For 11 crystals of three elements we have calculated the net spin moments per atom with r2SCAN, and the runs were done in VASP. The results are tabulated below. Before these calculations, all structures were relaxed with PBE+U. The column of mean atomic mass comes from the chemical formula, not from the calculations.

```
crystal,mean atomic mass (u),net moment per atom (μB)
V2HgO4 (I4_1/a),52.35,0.570
Mn3Al2O6 (Cm),28.62,0.000
Y2V2O7 (Fd-3m),35.61,0.182
VAg3O3 (I-43m),60.36,0.000
CsNi2O3 (C2/m),49.72,0.000
Mn3Fe9O16 (Pmm2),32.98,0.016
FeHgF4 (I4/mcm),55.40,0.000
LiVF5 (C2/c),21.84,0.143
V2BeO4 (P2_1/c),24.98,0.000
CoAuF3 (R-3c),62.58,0.602
K8VO6 (Cmc2_1),30.65,0.067
```

In this table there is no clear relation between net spin moment per atom and mean atomic mass.